Computed refractive index and mean nearest-neighbour distance for a set of crystals of space group P6_3mc

The table holds refractive index and mean nearest-neighbour distance for 7 crystals of space group P6_3mc. The values come from PBE calculations run in VASP 6.6.1. The mean atomic mass is not a calculated result. It follows from the formula.

```
crystal  long-wavelength refractive index  mean atomic mass (u)  mean nearest-neighbour distance (Å)
HfGeO4                               1.52                  52.5                                1.782
PH4F                                 1.44                   9.0                                1.493
CdHBrO                               2.00                  52.3                                1.791
MgS                                  2.01                  28.2                                2.463
ScGa2N3                              2.54                  37.7                                1.994
MgO                                  1.74                  20.2                                1.991
MgSe                                 2.15                  51.6                                2.594
```

Where the mean nearest-neighbour distance is larger, the refractive index is mostly higher too. MgS and ScGa2N3 do not fit. The mean nearest-neighbour distance is larger for MgS (2.463 Å against 1.994 Å), while the refractive index of MgS is lower (2.01 against 2.54). The highest refractive index in the table belongs to ScGa2N3 (2.54), the lowest to PH4F (1.44). In the series MgO 1.74, MgS 2.01, MgSe 2.15, the refractive index increases at every step down the group.